Table of elastic constant C33, elastic constant C44 and Young's modulus for crystals that contain gallium

This table gives the elastic constant C33, elastic constant C44 and Young's modulus of 16 crystals that contain gallium. The values come from MACE-MPA-0 calculations run in MACE 0.3.16.

```
crystal             C33 (GPa)  C44 (GPa)  Young's modulus (GPa)
AlGaAg2O4 (P-6m2)         439      29.13                  162.3
MgGa6Ir6 (P6/mmm)         298       7.94                   85.5
Al2GaCo2 (P3m1)           285      64.84                  177.5
AlGa8Ni6 (R-3)            284      60.66                  171.5
Al2Ga2Fe7 (P-6m2)         254      32.30                  132.3
LuScGa2O6 (P-3m1)         239     112.59                  204.3
ScGaO3 (R3c)              237      70.53                  196.3
AlGaCO (P3m1)             210      52.42                  155.6
GaIn3Cd2O8 (R-3m)         207      41.81                  124.5
LuGaO3 (R3)               195      40.48                  165.1
GaP (wurtzite)            186      35.96                  107.7
Ga5SbP4 (I-4)             119      51.58                  106.6
GaAu2Sn2Sb (P-4m2)         93       0.65                   15.1
GaInSe3 (R32)              84       4.21                   19.2
GaIn4Sb5 (R3m)             80      15.55                   47.8
GaIn2Sb3 (I-4m2)           60      27.94                   51.7
```

The elastic constant C33 mostly rises with the Young's modulus. Crystals with a higher Young's modulus usually show a higher elastic constant C33. LuGaO3 and MgGa6Ir6 go against this tendency. LuGaO3 has the higher Young's modulus of the two (165.1 GPa against 85.5 GPa). Yet its elastic constant C33 is lower (195 GPa against 298 GPa). The Young's modulus is almost equal for AlGaAg2O4 (162.3 GPa) and LuGaO3 (165.1 GPa). The elastic constant C33 is 439 GPa for AlGaAg2O4 and 195 GPa for LuGaO3. The elastic constant C33 ranges from 60 GPa for GaIn2Sb3 to 439 GPa for AlGaAg2O4.